For 9 crystals that contain iridium, Poisson's ratio, elastic constant C33 and c-axis Drude plasma energy were calculated with r2SCAN in the unnamed plane-wave code and are tabulated below.

<table>
<tr><th>crystal</th><th>structure</th><th>Poisson's ratio</th><th>C33 (GPa)</th><th>c-axis Drude plasma energy (eV)</th></tr>
<tr><td>NbIrRu2</td><td>P4/mmm</td><td>0.2775</td><td>428.66</td><td>7.5</td></tr>
<tr><td>NiIr3</td><td>P4/mmm</td><td>0.2569</td><td>453.66</td><td>7.3</td></tr>
<tr><td>CuIr2W</td><td>P4/mmm</td><td>0.2952</td><td>357.05</td><td>6.2</td></tr>
<tr><td>CuIr2</td><td>I4/mcm</td><td>0.3986</td><td>434.70</td><td>6.0</td></tr>
<tr><td>AlCuAgIr</td><td>P3m1</td><td>0.3189</td><td>276.04</td><td>5.9</td></tr>
<tr><td>NiAgIr2</td><td>P4/mmm</td><td>0.3408</td><td>288.55</td><td>5.7</td></tr>
<tr><td>Ag2RhIr</td><td>P3m1</td><td>0.3342</td><td>265.22</td><td>4.8</td></tr>
<tr><td>CuPtIrRu</td><td>P3m1</td><td>0.3298</td><td>394.65</td><td>4.5</td></tr>
<tr><td>Al3CuIr</td><td>P3m1</td><td>0.2538</td><td>329.66</td><td>4.1</td></tr>
</table>

No clear link between the Poisson's ratio and the elastic constant C33 appears here. Values of Poisson's ratio run from 0.2538 (Al3CuIr) up to 0.3986 (CuIr2).